**Density and volume per atom for a set of crystals that contain indium**

Listed below are 18 crystals that contain indium together with their density and volume per atom, as calculated in VASP 6.6.1 at the PBEsol level. Unlike the other columns, the mean atomic mass is fixed by the formula and was not computed.

| crystal | density (g/cm³) | mean atomic mass (u) | volume per atom (Å³) |
|---|---|---|---|
| In2AuSn2Sb (R3m) | 8.071 | 131 | 26.9 |
| InCuSnO4 (Imma) | 6.747 | 52 | 12.7 |
| LiIn2Cd (F-43m) | 6.591 | 87 | 22.0 |
| InOF (Fddd) | 6.541 | 50 | 12.7 |
| InNiSb2 (P-4m2) | 6.324 | 104 | 27.4 |
| TiInO3 (R3c) | 6.153 | 42 | 11.4 |
| GaIn4As3N2 (R3m) | 5.947 | 78 | 21.8 |
| YSc3Ga3In2As9 (P31m) | 5.946 | 74 | 20.7 |
| ScIn2N3 (Cmc2_1) | 5.827 | 53 | 15.0 |
| ZnIn2Te3Se (Cm) | 5.709 | 108 | 31.4 |
| Sc2Al2InN5 (Imm2) | 5.259 | 33 | 10.4 |
| AlIn2Sb2As (Cm) | 5.220 | 96 | 30.5 |
| AlGa4In2As7 (Imm2) | 5.186 | 76 | 24.2 |
| Al2GaInN4 (P-42m) | 5.170 | 37 | 11.8 |
| In5SbP4 (I-4) | 5.042 | 82 | 27.0 |
| In7As2P5 (Imm2) | 5.023 | 79 | 26.2 |
| AlGa3In8P12 (P1) | 4.486 | 64 | 23.5 |
| Ga2InP3 (P6_3mc) | 4.407 | 58 | 21.8 |

The mean atomic mass and the volume per atom tend to rise together: a higher mean atomic mass mostly goes with a larger volume per atom. The trend does not hold for In2AuSn2Sb and AlIn2Sb2As. Although the mean atomic mass of In2AuSn2Sb is higher (131 u against 96 u), its volume per atom of 26.9 Å³ is smaller than the 30.5 Å³ of AlIn2Sb2As. GaIn4As3N2 also departs from the pattern when set against AlGa3In8P12: its mean atomic mass is higher (78 u against 64 u), yet its volume per atom is smaller (21.8 Å³ against 23.5 Å³). The volume per atom ranges from 10.4 Å³ for Sc2Al2InN5 up to 31.4 Å³ for ZnIn2Te3Se. If we separate out the 3 crystals that contain oxygen, their mean volume per atom comes to 12.3 Å³, compared with 22.7 Å³ for the rest.